This table covers 14 crystals of space group I4/mmm. The columns give Young's modulus and Debye temperature, calculated with MACE-MPA-0 in MACE. The mean atomic mass follows directly from the formula. It was not calculated.

| crystal | Young's modulus (GPa) | mean atomic mass (u) | elastic Debye temperature (K) |
|---|---|---|---|
| Ti2Nb2CN3 | 381.09 | 41.95 | 716.1 |
| Al3Fe2 | 240.93 | 38.53 | 618.9 |
| Hf4TaC5 | 531.69 | 95.50 | 587.7 |
| Al2Ru | 280.02 | 51.68 | 587.6 |
| Nb2VCN2 | 258.97 | 46.13 | 555.1 |
| Zr3Hf2N5 | 326.58 | 70.07 | 524.0 |
| Al8Co4Ni2PtRh | 226.22 | 54.19 | 496.8 |
| NiRu2 | 334.51 | 86.94 | 485.0 |
| NbAl5Ir2 | 228.93 | 76.53 | 441.1 |
| NbAs2 | 226.93 | 80.92 | 431.9 |
| FeCoPt6 | 255.76 | 160.66 | 314.2 |
| K2Na2HCl3 | 25.75 | 28.94 | 263.6 |
| Gd2YO2 | 70.29 | 87.08 | 246.7 |
| NaIn2 | 24.01 | 84.21 | 147.0 |

Ti2Nb2CN3 has the highest Debye temperature in the table, 716.1 K. The lowest Debye temperature belongs to NaIn2, with 147.0 K. Where the Debye temperature is higher, the Young's modulus is mostly higher too.

Al3Fe2 does not follow this. Its Debye temperature is higher than that of NiRu2, 618.9 K against 485.0 K. Yet its Young's modulus is lower: 240.93 GPa against 334.51 GPa. Al8Co4Ni2PtRh and FeCoPt6 likewise do not follow the tendency. For Al8Co4Ni2PtRh, the Debye temperature is 496.8 K. For FeCoPt6, it is 314.2 K. The Young's modulus is 226.22 GPa for Al8Co4Ni2PtRh and 255.76 GPa for FeCoPt6. So Al8Co4Ni2PtRh has the higher Debye temperature, but its Young's modulus is lower.